### Crystals of two elements: elastic constant C12, density and volume per atom

The table lists the elastic constant C12, density and volume per atom of 14 crystals of two elements, which we calculate with revTPSS in VASP.

```
crystal    structure  C12 (GPa)  density (g/cm³)  volume per atom (Å³)
InAs     zinc blende         43              5.5                28.652
ScN        rock salt         98              4.3                11.505
PbS        rock salt         15              7.6                26.268
ScBi       rock salt         19              7.9                26.638
CuCl     zinc blende         54              4.3                19.247
YAs        rock salt         21              5.6                24.343
PbTe       rock salt          4              8.1                34.157
BeNi       CsCl type        158              6.5                 8.605
ZrN        rock salt        103              7.3                12.029
RbF        rock salt         14              3.8                23.031
GeSn     zinc blende         37              5.5                28.922
GaNi       CsCl type        171              9.1                11.758
Si3Sn          P-4m2         29              3.6                23.424
PbSe       rock salt         11              8.2                28.979
```

- The elastic constant C12 ranges from 4 GPa for PbTe to 171 GPa for GaNi.
- Crystals with a larger volume per atom tend to have a lower elastic constant C12, although the trend is not strict.
- Compared with RbF, InAs has a larger volume per atom (28.652 Å³ against 23.031 Å³) but a higher elastic constant C12 (43 GPa against 14 GPa), contrary to the trend.
- In the series PbS 15 GPa, PbSe 11 GPa, PbTe 4 GPa, where only one element moves down its group, the elastic constant C12 falls at every step.
- Averaged over the 3 crystals that contain lead, the elastic constant C12 is 10 GPa, compared with 68 GPa for the rest.